## Results for crystals that contain chlorine: volume per atom and density

Calculations with PBE+U, carried out in VASP, provided the volume per atom and density of the 8 crystals that contain chlorine given in the table. Mean atomic masses were obtained from the chemical formulas rather than from the calculations.

| crystal | structure | mean atomic mass (u) | volume per atom (Å³) | density (g/cm³) |
|---|---|---|---|---|
| NaCuCl2 | P3m1 | 39.4 | 24.660 | 2.65 |
| Na2LiCu3Cl6 | P31m | 38.0 | 23.190 | 2.72 |
| NaLi2Cu3Cl6 | P31m | 36.7 | 21.775 | 2.80 |
| LiCuCl2 | P3m1 | 35.3 | 20.602 | 2.85 |
| CuCl | zinc blende | 49.5 | 20.297 | 4.05 |
| LaBi2ClO4 | P4/mmm | 82.0 | 18.383 | 7.41 |
| YBi2ClO4 | P4/mmm | 75.8 | 17.211 | 7.31 |
| LuBi2ClO4 | P4/mmm | 86.5 | 16.971 | 8.47 |

With 8.47 g/cm³, LuBi2ClO4 has the highest density of all crystals in the table, whereas the density of NaCuCl2 is lowest, at 2.65 g/cm³. The volumes per atom and densities in the table are broadly anticorrelated: crystals with a larger volume per atom mostly show a lower density. An exception to this trend is LaBi2ClO4: its volume per atom is larger than that of YBi2ClO4 (18.383 Å³ vs 17.211 Å³), yet its density is higher (7.41 g/cm³ vs 7.31 g/cm³). For each crystal, the density equals the mean atomic mass divided by the volume per atom. A factor of 1.6605 converts this quotient from u/Å³ to g/cm³. The mean density amounts to 3.01 g/cm³ for the 5 crystals that contain copper and to 7.73 g/cm³ for all other crystals in the table.

No conclusion about the synthesis of all of these crystals can be drawn from calculations of this type, and some of them have been described only on paper.